Computed maximum atomic spin moment and gap between filled and empty levels for nitrogen vacancies

The table lists the maximum atomic spin moment and gap between filled and empty levels of 13 nitrogen vacancies, calculated with r2SCAN in the unnamed code. All structures had been relaxed with PBE prior to these calculations.

\begin{tabular}{lrrrr}
\hline
crystal & crystal structure & defect & max. spin moment of an atom (μB) & gap between filled and empty levels (eV) \\
\hline
Ge3N4 & P6\_3/m & N vacancy (site 1 of 2), cell of 41 atoms & 0.053 & 0.00 \\
Zn2GeSnN4 & Pc & N vacancy (site 4 of 4), cell of 31 atoms & 0.092 & 0.00 \\
LaSc3N4 & Cmmm & N vacancy (next to 2 La and 4 Sc), cell of 31 atoms & 0.037 & 0.00 \\
ZrTiN2O & Cc & N vacancy (site 1 of 2), cell of 29 atoms & 0.302 & 0.06 \\
Y2Sc3InN6 & Pm & N vacancy (site 6 of 6), cell of 35 atoms & 0.069 & 0.07 \\
Al3Ga2InN6 & P1 & N vacancy (site 4 of 6), cell of 35 atoms & 0.081 & 0.09 \\
Ti2N2O & Cmc2\_1 & N vacancy, cell of 29 atoms & 0.132 & 0.27 \\
Y2AlGa2InN6 & P1 & N vacancy (site 6 of 6), cell of 35 atoms & 0.090 & 0.44 \\
Y2Al2GaInN6 & P1 & N vacancy (site 1 of 6), cell of 35 atoms & 0.065 & 0.53 \\
TaAlN2O & Cc & N vacancy (next to 1 Al and 2 Ta), cell of 39 atoms & 0.089 & 0.61 \\
Si9Ge3N16 & P1 & N vacancy (site 5 of 16), cell of 27 atoms & 0.104 & 0.76 \\
ZnAl6SiN8 & Pm & N vacancy (site 6 of 6), cell of 31 atoms & 0.083 & 0.83 \\
MgZnSi2N4 & P2\_1 & N vacancy (site 1 of 4), cell of 31 atoms & 0.071 & 0.96 \\
\hline
\end{tabular}

The largest maximum atomic spin moment belongs to the N vacancy in ZrTiN2O (0.302 μB), the smallest to the N vacancy in LaSc3N4 (0.037 μB). The maximum atomic spin moment varies without a discernible dependence on the gap between filled and empty levels.